A survey of surface energy, mean nearest-neighbour distance and maximum atomic spin moment in films with (001) faces

Here we compare 10 films with (001) faces in terms of their surface energy, mean nearest-neighbour distance and maximum atomic spin moment. The values were computed with PBEsol, using Quantum ESPRESSO 7.5.

```
crystal,crystal structure,film,surface energy (J/m²),mean nearest-neighbour distance (Å),max. spin moment of an atom (μB)
CoO(001),rock salt,8.4 Å,0.6,2.0169,2.49
CrF2(001),P2_1/c,11.8 Å,0.9,1.9621,3.08
LaMnSi2(001),Cmcm,8.0 Å,1.6,2.5128,2.67
MnAu2(001),I4/mmm,8.6 Å,1.6,2.7354,3.99
MnGe(001),P2_13,7.0 Å,1.6,2.4125,2.86
CoCu2(001),I4/mmm,16.5 Å,1.9,2.4493,1.69
Co(001),fcc,8.7 Å,3.0,2.4178,1.89
Mn2Co(001),Fmmm,12.0 Å,3.3,2.3858,1.95
FeB(001),Cmcm,8.9 Å,3.4,1.9340,1.65
CoNi(001),Pmmn,12.8 Å,3.5,2.3868,1.95
```

Of the crystals in the table, MnAu2(001) has the largest maximum atomic spin moment, at 3.99 μB, and FeB(001) the smallest, at 1.65 μB. The maximum atomic spin moment and the surface energy broadly run against each other: where the maximum atomic spin moment is larger, the surface energy is usually lower. Compare MnAu2(001) with CoO(001). Although MnAu2(001) has the larger maximum atomic spin moment (3.99 μB versus 2.49 μB), its surface energy of 1.6 J/m² is higher than that of CoO(001), which is 0.6 J/m². Likewise, CoNi(001) and CoCu2(001) do not follow the general pattern: the maximum atomic spin moment is larger for CoNi(001) (1.95 μB) than for CoCu2(001) (1.69 μB), while the surface energy is higher for CoNi(001) (3.5 J/m²) than for CoCu2(001) (1.9 J/m²). The 5 crystals that contain cobalt have a mean maximum atomic spin moment of 1.99 μB, the others one of 2.85 μB.